### Computed maximum atomic spin moment and mean nearest-neighbour distance for crystals that contain caesium

Below are 15 crystals that contain caesium, each with its maximum atomic spin moment and mean nearest-neighbour distance as calculated with r2SCAN in the unnamed plane-wave code.

| crystal | structure | max. spin moment of an atom (μB) | mean nearest-neighbour distance (Å) |
|---|---|---|---|
| CsVI3 | P6_3/mmc | 2.7 | 3.116 |
| Cs2V2I3Br3 | P-3m1 | 2.7 | 2.990 |
| Cs2MnS2 | Ibam | 4.2 | 2.896 |
| CsVBr3 | P6_3/mmc | 2.6 | 2.884 |
| CsFeBr4 | P4/mmm | 3.8 | 2.754 |
| CsRbCuBr4 | I-4m2 | 0.5 | 2.747 |
| CsCoCl3 | P6_3/mmc | 2.6 | 2.686 |
| Cs2CoNiCl6 | P-3m1 | 2.6 | 2.660 |
| Cs3CeF6 | Fm-3m | 0.9 | 2.599 |
| Cs2TlMoF6 | Fm-3m | 1.7 | 2.371 |
| Cs2NaMoF6 | Fm-3m | 1.7 | 2.308 |
| Cs2NaCoF6 | R-3m | 3.1 | 2.198 |
| Cs4NaLiCo2F12 | R3m | 3.1 | 2.186 |
| Cs2LiCoF6 | R-3m | 3.1 | 2.179 |
| CsLiCoF4 | P4/mmm | 2.5 | 2.159 |

In this table, the maximum atomic spin moment and the mean nearest-neighbour distance show no clear relation. The largest maximum atomic spin moment belongs to Cs2MnS2 (4.2 μB), the smallest to CsRbCuBr4 (0.5 μB).